**Degree of spin polarisation near the Fermi level and maximum atomic spin moment in a set of crystals of four elements**

Below are 11 crystals of four elements. Their degree of spin polarisation near the Fermi level and maximum atomic spin moment come from vdW-DF-C09 calculations carried out in SIESTA. All structures were taken after a relaxation with PBE.

| crystal | structure | degree of spin polarisation (%) | max. spin moment of an atom (μB) |
|---|---|---|---|
| Ba2InReO6 | Fm-3m | 99 | 1.34 |
| TiFe2BiO6 | R3 | 19 | 3.66 |
| Cr2FeSe2S2 | C2/m | 82 | 2.99 |
| TiRu2BiO6 | R3 | 60 | 0.47 |
| Sr2RuSnO6 | I4/m | 99 | 1.35 |
| V2In2S3O3 | C2 | 82 | 1.78 |
| ZrHf2CrC4 | C2/m | 48 | 1.79 |
| AlCoAgPt | P4mm | 56 | 1.00 |
| ZrTi2PbO6 | R32 | 42 | 0.59 |
| NaLaVO4 | I4mm | 86 | 0.66 |
| LuScTi2O6 | P-3m1 | 52 | 0.46 |

Knowing the degree of spin polarisation near the Fermi level of a crystal in this table says little about its maximum atomic spin moment. A mean degree of spin polarisation near the Fermi level of 43 % holds for the 4 crystals that contain titanium, against 79 % for the rest.